Minimum direct gaps for a set of crystals of three elements

Calculations with r2SCAN+rVV10, performed in VASP, provide the minimum direct gaps of the 15 crystals of three elements gathered in the following table. All calculations start from crystal structures that were first relaxed with HSE06. Note that the mean atomic mass is determined by the composition, not by the calculations.

| crystal | minimum direct gap (eV) | mean atomic mass (u) |
|---|---|---|
| Al2AsP (Pmn2_1) | 1.965 | 39.96 |
| BaMoO4 (I4_1/a) | 4.595 | 49.55 |
| SrTiO3 (I4/mcm) | 2.269 | 36.70 |
| Al2HgTe4 (P-42m) | 1.156 | 109.28 |
| Ga3SbN2 (Cmc2_1) | 1.511 | 59.82 |
| SrCaO2 (P-3m1) | 3.761 | 39.92 |
| Sr3CaO4 (Pm-3m) | 3.744 | 45.87 |
| SrPbO2 (P-3m1) | 1.181 | 81.70 |
| AgGaS2 (I-42d) | 1.485 | 60.43 |
| BaSrO2 (P-3m1) | 3.193 | 64.24 |
| Ga3AsN2 (Cmc2_1) | 1.713 | 52.02 |
| Ta3NbO10 (Cm) | 2.393 | 56.84 |
| Sr3PbO4 (Pm-3m) | 1.815 | 66.76 |
| BaSr3O4 (Pm-3m) | 2.844 | 58.02 |
| GaAgTe2 (I-42d) | 0.703 | 108.20 |

The largest minimum direct gap in the table belongs to BaMoO4 (4.595 eV), and the smallest to GaAgTe2 (0.703 eV). Crystals with a larger minimum direct gap tend to have a lower mean atomic mass. An example of an exception is provided by BaSrO2 and Ga3AsN2. The minimum direct gap is larger for BaSrO2 (3.193 eV) than for Ga3AsN2 (1.713 eV), but the mean atomic mass is higher for BaSrO2, at 64.24 u against 52.02 u. The mean minimum direct gap is 3.544 eV among the 3 crystals that contain barium and 1.975 eV among the remaining ones.